## Computed minimum direct gap and effective hole mass for a set of crystals that contain aluminium

Calculations with GLLB-SC in GPAW supply the minimum direct gap and effective hole mass of the 13 crystals that contain aluminium gathered in the following table. Prior to the calculations, r2SCAN was used to relax the crystal structures.

```json
[
  {"crystal": "AlPO4", "structure": "I-4", "minimum direct gap (eV)": 10.383, "hole mass (mₑ)": 3.626},
  {"crystal": "YAl3O6", "structure": "R3", "minimum direct gap (eV)": 8.604, "hole mass (mₑ)": 1.289},
  {"crystal": "Al2BN3", "structure": "P6_3mc", "minimum direct gap (eV)": 6.704, "hole mass (mₑ)": 0.818},
  {"crystal": "Al2GaN3", "structure": "C222", "minimum direct gap (eV)": 5.133, "hole mass (mₑ)": 0.651},
  {"crystal": "Al2GaN3", "structure": "I4/mmm", "minimum direct gap (eV)": 5.022, "hole mass (mₑ)": 0.833},
  {"crystal": "Al5GaP6", "structure": "Cm", "minimum direct gap (eV)": 3.112, "hole mass (mₑ)": 0.364},
  {"crystal": "Al2CdTe4", "structure": "I-4", "minimum direct gap (eV)": 2.848, "hole mass (mₑ)": 0.386},
  {"crystal": "Al2InAs2P", "structure": "I-4m2", "minimum direct gap (eV)": 2.259, "hole mass (mₑ)": 0.260},
  {"crystal": "AlGa3As3P", "structure": "Cm", "minimum direct gap (eV)": 1.716, "hole mass (mₑ)": 0.190},
  {"crystal": "ScAlGaInAs4", "structure": "Pm", "minimum direct gap (eV)": 1.214, "hole mass (mₑ)": 0.181},
  {"crystal": "Ga3AlAs4", "structure": "P3m1", "minimum direct gap (eV)": 1.202, "hole mass (mₑ)": 0.170},
  {"crystal": "TiAl2Ru", "structure": "F-43m", "minimum direct gap (eV)": 0.962, "hole mass (mₑ)": 0.630},
  {"crystal": "AlGa3Sb4", "structure": "P3m1", "minimum direct gap (eV)": 0.347, "hole mass (mₑ)": 0.074}
]
```

Crystals with a larger minimum direct gap mostly have a larger effective hole mass as well. One exception is Al2InAs2P: its minimum direct gap is larger than that of TiAl2Ru (2.259 eV against 0.962 eV), yet its effective hole mass, 0.260 mₑ, is smaller than that of TiAl2Ru, 0.630 mₑ.